## Table of density and minimum direct gap for crystals that contain aluminium

In this experiment 11 crystals that contain aluminium were calculated with PBE+D3(BJ) in VASP 6.6.1, and their density and minimum direct gap are set out below.

| crystal | structure | density (g/cm³) | minimum direct gap (eV) |
|---|---|---|---|
| AlIO | Pmmn | 4.937 | 2.176 |
| AlInAs2 | R3m | 4.747 | 0.550 |
| Al2InAs3 | I-4m2 | 4.440 | 1.056 |
| AlOF | Pmmn | 3.384 | 5.587 |
| Al3As2P | I-4m2 | 3.310 | 1.805 |
| GaAlP2 | R3m | 3.257 | 1.905 |
| Al8Se5S3 | Pm | 3.130 | 1.200 |
| ZnAl2S4 | R3m | 3.076 | 0.955 |
| Al3GaB4N8 | Pmm2 | 2.958 | 2.240 |
| AlB5N6 | R32 | 2.402 | 3.764 |
| AlB3P4 | Pmm2 | 2.245 | 0.694 |

As far as this table goes, the density does not follow the minimum direct gap in any clear way. The highest density belongs to AlIO (4.937 g/cm³) and the lowest to AlB3P4 (2.245 g/cm³).